## The formation energy, mean nearest-neighbour distance, phonon-limited resistivity at 300 K and minimum optical phonon frequency of crystals that contain germanium

I ran PBEsol calculations in the unnamed code for 9 crystals that contain germanium, and the table gives the formation energy, mean nearest-neighbour distance, phonon-limited resistivity at 300 K and minimum optical phonon frequency that came out of them.

\begin{tabular}{lrrrr}
\hline
crystal & formation energy (eV/atom) & mean nearest-neighbour distance (Å) & resistivity from phonons at 300 K (μΩ cm) & min. optical phonon at Γ (cm⁻¹) \\
\hline
NiIrGe (P4/nmm) & -0.178 & 2.39 & 73.1 & 68 \\
LaSi2Ge2 (P-3m1) & -0.302 & 2.57 & 32.4 & 94 \\
BaCuGe3 (I4mm) & -0.419 & 2.67 & 13.3 & 100 \\
Ru2SiGe (Heusler) & -0.490 & 2.56 & 4.5 & 192 \\
HfTaV2Ge2 (P4mm) & -0.557 & 2.59 & 25.1 & 81 \\
Ti2NbSi4Ge2 (C222) & -0.597 & 2.56 & 14.6 & 120 \\
BaAl2AuGe (I4mm) & -0.597 & 2.73 & 26.1 & 83 \\
TiPtSiGe (Pmn2\_1) & -0.613 & 2.52 & 51.2 & 85 \\
Ti3GeC2 (P6\_3/mmc) & -0.948 & 2.20 & 15.3 & 86 \\
\hline
\end{tabular}

Crystals with a higher phonon-limited resistivity at 300 K mostly have a lower minimum optical phonon frequency. The tendency does not hold for LaSi2Ge2 and HfTaV2Ge2. The phonon-limited resistivity at 300 K of LaSi2Ge2 is 32.4 μΩ cm and that of HfTaV2Ge2 is 25.1 μΩ cm, but the minimum optical phonon frequency of LaSi2Ge2, 94 cm⁻¹, is higher than the 81 cm⁻¹ of HfTaV2Ge2. Keep in mind that some of these crystals exist only on paper, and that these calculations do not show whether all of them can be made.